## Table of density of states near the Fermi level and formation energy for crystals that contain tantalum

This table holds density of states near the Fermi level and formation energy for 12 crystals that contain tantalum. The values come from PBE calculations run in GPAW 26.7.0. The mean atomic mass is not a result of the calculations. It follows directly from the formula.

| crystal | mean atomic mass (u) | DOS within 0.2 eV of the Fermi level (states/eV per atom) | formation energy (eV/atom) |
|---|---|---|---|
| Ti2Ta3C5 (C2/m) | 70 | 0.31 | -0.81 |
| Ta3ZnMo3Ge (R3) | 121 | 0.79 | -0.10 |
| Ta2Se5 (P2/m) | 108 | 0.60 | -0.39 |
| ZrTaNbS6 (P3m1) | 62 | 0.29 | -0.87 |
| Ta2NbC3 (P-3m1) | 82 | 0.31 | -0.65 |
| TaBiC2 (P3m1) | 103 | 0.35 | 0.69 |
| Ta2NbSi2C5 (Imm2) | 57 | 0.20 | -0.05 |
| Li2ScTaS4 (P2/m) | 46 | 0.36 | -1.43 |
| HfTaAlC (P-3m1) | 100 | 0.31 | -0.63 |
| TaWC2 (P-6m2) | 97 | 0.39 | -0.18 |
| HfTaC2 (R3m) | 96 | 0.35 | -0.25 |
| Ta2Se3 (P2_1/m) | 120 | 0.41 | -0.74 |

Of all entries, Ta3ZnMo3Ge has the highest density of states near the Fermi level (0.79 states/eV per atom) and Ta2NbSi2C5 the lowest density of states near the Fermi level (0.20 states/eV per atom). In most pairs, the crystal with the higher density of states near the Fermi level also has the higher mean atomic mass. The tendency does not hold for Li2ScTaS4 and Ta2NbC3. The density of states near the Fermi level of Li2ScTaS4 is higher, at 0.36 states/eV per atom against 0.31 states/eV per atom, but its mean atomic mass is lower: 46 u against 82 u. Likewise, TaWC2 has a higher density of states near the Fermi level than TaBiC2 (0.39 states/eV per atom and 0.35 states/eV per atom), but the mean atomic mass of TaWC2 is lower, at 97 u for TaWC2 against 103 u for TaBiC2. The 7 crystals that contain carbon have a mean density of states near the Fermi level of 0.32 states/eV per atom. The others average 0.49 states/eV per atom.